## Calculated elastic constant C44, formation energy and elastic constant C12 of crystals of space group I-4m2

I ran PET-OMat-S calculations in UPET for 10 crystals of space group I-4m2, and the table below gives the elastic constant C44, formation energy and elastic constant C12 that came out of them.

```
crystal     C44 (GPa)  formation energy (eV/atom)  C12 (GPa)
CoNiCuMo       103.73                        0.12      201.4
TiCu2Ag         74.41                        0.05      126.0
Ge4Sn           43.23                        0.03       16.7
NbMnC           65.09                       -0.08      111.2
TiAl2Ag         40.19                       -0.17       89.0
CsFeNiAs2       23.16                       -0.35       21.0
SrGaCuP2        12.98                       -0.56       22.2
Nb4CN2          99.10                       -0.82      105.3
Sc5Al2InN8      70.25                       -1.34       77.2
Hf4CN2         119.51                       -1.37      125.6
```

The elastic constant C44 follows the elastic constant C12 fairly well, in the sense that crystals whose elastic constant C12 is higher mostly have a higher elastic constant C44 too. Not every pair fits, though. SrGaCuP2 has an elastic constant C12 of 22.2 GPa and Ge4Sn one of 16.7 GPa, so SrGaCuP2 is the one with the higher elastic constant C12, and still its elastic constant C44 of 12.98 GPa is lower than the 43.23 GPa of Ge4Sn.

A similar elastic constant C12 does not guarantee a similar elastic constant C44: TiCu2Ag and Hf4CN2 have elastic constants C12 of 126.0 GPa and 125.6 GPa but elastic constants C44 of 74.41 GPa and 119.51 GPa. The elastic constant C12 ranges from 16.7 GPa for Ge4Sn up to 201.4 GPa for CoNiCuMo.